The table lists the minimum optical phonon frequency, mean nearest-neighbour distance and density of states near the Fermi level of 8 crystals with the antifluorite structure, calculated with r2SCAN in GPAW.

```
crystal  min. optical phonon at Γ (cm⁻¹)  mean nearest-neighbour distance (Å)  DOS within 0.2 eV of the Fermi level (states/eV per atom)
Be2Si                                378                                2.291                                                        0.1
Zn2Sn                                108                                2.749                                                        0.2
Al2Cu                                268                                2.486                                                        0.3
Ga2Pt                                163                                2.570                                                        0.4
In2Pt                                136                                2.771                                                        0.4
Al2Pt                                236                                2.561                                                        0.4
Al2Rh                                247                                2.530                                                        0.5
V2Co                                 216                                2.393                                                        1.5
```

The minimum optical phonon frequency and the mean nearest-neighbour distance tend to move in opposite directions: a higher minimum optical phonon frequency usually comes with a smaller mean nearest-neighbour distance. Al2Rh and V2Co go against this tendency. Al2Rh has the higher minimum optical phonon frequency (247 cm⁻¹ against 216 cm⁻¹), yet its mean nearest-neighbour distance is larger: 2.530 Å against 2.393 Å. In2Pt has the largest mean nearest-neighbour distance in the table, 2.771 Å, and Be2Si has the smallest mean nearest-neighbour distance, 2.291 Å. The mean nearest-neighbour distance increases at every step of the series Al2Pt 2.561 Å, Ga2Pt 2.570 Å, In2Pt 2.771 Å, where only one element changes down a group.